Calculated elastic constant C13 and elastic constant C44 for crystals of two elements

The table lists elastic constant C13 and elastic constant C44 for 11 crystals of two elements, calculated with PET-OMat-S in UPET.

| crystal | structure | C13 (GPa) | C44 (GPa) |
|---|---|---|---|
| Be12Pt | I4/mmm | 43.4 | 17.7 |
| La2Ag17 | R-3m | 54.5 | 14.8 |
| Ge4C | I-4m2 | 56.2 | 66.4 |
| Ni2Cu7 | P-31m | 95.7 | 51.6 |
| Lu2O3 | P-3m1 | 103.7 | 84.7 |
| MnPt | P4/mmm | 124.5 | 88.8 |
| Fe3Co2 | I4/mmm | 139.2 | 119.8 |
| HfO2 | rutile | 141.6 | 103.5 |
| NiRu11 | P-6m2 | 158.1 | 138.7 |
| Ru2W | P-3m1 | 163.6 | 58.4 |
| NiRu2 | P-62m | 173.4 | 104.1 |

The elastic constant C44 and the elastic constant C13 tend to rise together, with some exceptions. The comparison between MnPt and Ru2W breaks the pattern. The elastic constant C44 is 88.8 GPa for MnPt and 58.4 GPa for Ru2W, but the elastic constant C13 of MnPt, 124.5 GPa, is lower than the 163.6 GPa found for Ru2W. NiRu2 and NiRu11 give one more exception. Although the elastic constant C44 of NiRu11 is higher (138.7 GPa compared with 104.1 GPa), the elastic constant C13 of NiRu11 is lower: 158.1 GPa compared with 173.4 GPa for NiRu2.